Below, the surface energy, ionisation energy and minimum direct gap of 12 films that contain phosphorus are shown. These values were obtained from r2SCAN calculations in GPAW.

<table>
<tr><th>crystal</th><th>crystal structure</th><th>film</th><th>surface energy (J/m²)</th><th>ionisation energy (eV)</th><th>minimum direct gap (eV)</th></tr>
<tr><td>In5Sb3P2(100)</td><td>Imm2</td><td>6.6 Å</td><td>0.54</td><td>5.039</td><td>0.77</td></tr>
<tr><td>ZnSnAsP(010)</td><td>Cc</td><td>12.2 Å</td><td>0.74</td><td>5.221</td><td>1.06</td></tr>
<tr><td>Al2PN(11-20)</td><td>P3m1</td><td>8.7 Å</td><td>0.38</td><td>5.223</td><td>1.55</td></tr>
<tr><td>In3As2P(100)</td><td>Imm2</td><td>8.5 Å</td><td>0.61</td><td>5.244</td><td>1.30</td></tr>
<tr><td>AlInSbP(11-20)</td><td>R3m</td><td>10.7 Å</td><td>0.64</td><td>5.247</td><td>1.16</td></tr>
<tr><td>In3AsPN(010)</td><td>Cm</td><td>8.1 Å</td><td>0.65</td><td>5.325</td><td>1.16</td></tr>
<tr><td>AlGeP(11-20)</td><td>P3m1</td><td>3.9 Å</td><td>0.84</td><td>5.459</td><td>1.35</td></tr>
<tr><td>Al6SbAs3P2(010)</td><td>Cm</td><td>12.1 Å</td><td>0.78</td><td>5.485</td><td>1.83</td></tr>
<tr><td>Al3As2P(100)</td><td>I-4m2</td><td>6.0 Å</td><td>0.97</td><td>5.647</td><td>0.82</td></tr>
<tr><td>Al2InP3(100)</td><td>Imm2</td><td>7.9 Å</td><td>0.90</td><td>5.873</td><td>2.07</td></tr>
<tr><td>Al4AsP3(010)</td><td>Cm</td><td>7.9 Å</td><td>0.97</td><td>5.926</td><td>1.89</td></tr>
<tr><td>ZnSiP2(110)</td><td>I-42d</td><td>3.8 Å</td><td>0.78</td><td>6.055</td><td>1.76</td></tr>
</table>

On the whole, the surface energy is higher in crystals whose ionisation energy is higher. The trend is not without exceptions. One exception is ZnSiP2(110) compared with Al3As2P(100): ZnSiP2(110) has the higher ionisation energy of the two (6.055 eV against 5.647 eV), yet its surface energy is lower (0.78 J/m² against 0.97 J/m²). The tendency is likewise broken by In3As2P(100) and ZnSnAsP(010). For In3As2P(100), an ionisation energy of 5.244 eV is obtained. For ZnSnAsP(010), 5.221 eV is obtained. So In3As2P(100) has the higher ionisation energy. Its surface energy of 0.61 J/m² is still lower than that of ZnSnAsP(010) (0.74 J/m²). A close pair in ionisation energy is formed by ZnSnAsP(010) and Al2PN(11-20), with 5.221 eV and 5.223 eV. In surface energy they are clearly apart: 0.74 J/m² and 0.38 J/m².